**Computed longitudinal speed of sound, Debye temperature, density and volume per atom for elemental crystals**

We calculated the longitudinal speed of sound, Debye temperature, density and volume per atom of 16 elemental crystals with SCAN in VASP 6.6.1. The table collects the results.

```
crystal  structure  longitudinal speed of sound (km/s)  elastic Debye temperature (K)  density (g/cm³)  volume per atom (Å³)
Sn         diamond                                 3.6                          205.2              5.6                 35.24
Ag             fcc                                 3.8                          227.0             10.6                 16.94
Ta             bcc                                 4.1                          241.5             17.2                 17.51
Pd             fcc                                 4.6                          258.0             12.0                 14.76
Fe             bcc                                 5.1                          258.7              8.1                 11.49
Zr             fcc                                 4.5                          265.7              6.5                 23.20
Al             fcc                                 6.2                          374.9              2.8                 16.05
W              bcc                                 5.3                          378.7             19.5                 15.67
Cu             fcc                                 5.2                          386.3              9.4                 11.27
Ti             fcc                                 6.3                          393.1              4.6                 17.16
Ir             fcc                                 5.7                          469.0             23.5                 13.58
Mo             bcc                                 6.6                          474.5             10.2                 15.60
Ni             fcc                                 6.6                          550.4              9.4                 10.33
Si        P6_3/mmc                                 9.0                          655.5              2.3                 19.99
Si         diamond                                 9.0                          663.4              2.3                 19.96
Fe             fcc                                 8.2                          728.7              9.4                  9.84
```

In general, the longitudinal speed of sound is higher for crystals whose Debye temperature is higher. Against this tendency, Cu has a higher Debye temperature than Al (386.3 K and 374.9 K) and still a lower longitudinal speed of sound (5.2 km/s and 6.2 km/s).